# Crystals with the Heusler structure: density of states near the Fermi level and Fermi velocity

We calculated the density of states near the Fermi level and Fermi velocity of 16 crystals with the Heusler structure. The method was PBEsol, and the runs were done in FLEUR. The geometries were fixed in advance. They had been relaxed with r2SCAN. One column is different. The mean atomic mass comes from the formula, not from the calculations.

| crystal | mean atomic mass (u) | DOS within 0.2 eV of the Fermi level (states/eV per atom) | mean Fermi velocity (×10⁵ m/s) |
|---|---|---|---|
| ZnFeCo2 | 60 | 0.77 | 2.6 |
| LiIr2Sn | 128 | 0.27 | 9.2 |
| Ti2NiMo | 63 | 0.54 | 3.4 |
| MgGaNi2 | 53 | 0.60 | 5.4 |
| MnGaPt2 | 129 | 0.52 | 6.2 |
| AlCu2Pt | 87 | 0.32 | 10.2 |
| Au2PdSn | 155 | 0.51 | 6.8 |
| LiPt2Sn | 129 | 0.45 | 7.8 |
| LiAg2Sn | 85 | 0.23 | 11.9 |
| Cu2PdSn | 88 | 0.34 | 9.6 |
| AlCuRu2 | 73 | 1.20 | 3.6 |
| V2CrFe | 52 | 0.52 | 2.8 |
| Ti2AlMo | 55 | 0.71 | 3.1 |
| LiPd2Sn | 85 | 0.41 | 8.5 |
| Cu2AuSn | 111 | 0.26 | 10.8 |
| TiFe2Sn | 70 | 0.27 | 1.5 |

In the table, AlCuRu2 has the highest density of states near the Fermi level. That value is 1.20 states/eV per atom. At the other end sits LiAg2Sn, with 0.23 states/eV per atom. Put the Fermi velocity next to the density of states near the Fermi level. Where the Fermi velocity is higher, the density of states near the Fermi level is mostly lower. Compare MnGaPt2 with TiFe2Sn. The Fermi velocity is 6.2 ×10⁵ m/s for MnGaPt2 and 1.5 ×10⁵ m/s for TiFe2Sn. The density of states near the Fermi level is 0.52 states/eV per atom for MnGaPt2 and 0.27 states/eV per atom for TiFe2Sn. So here the trend breaks, since the density of states near the Fermi level of MnGaPt2 is higher. Look at the 3 crystals that contain aluminium. On average their density of states near the Fermi level is 0.74 states/eV per atom. For the rest it is 0.44 states/eV per atom.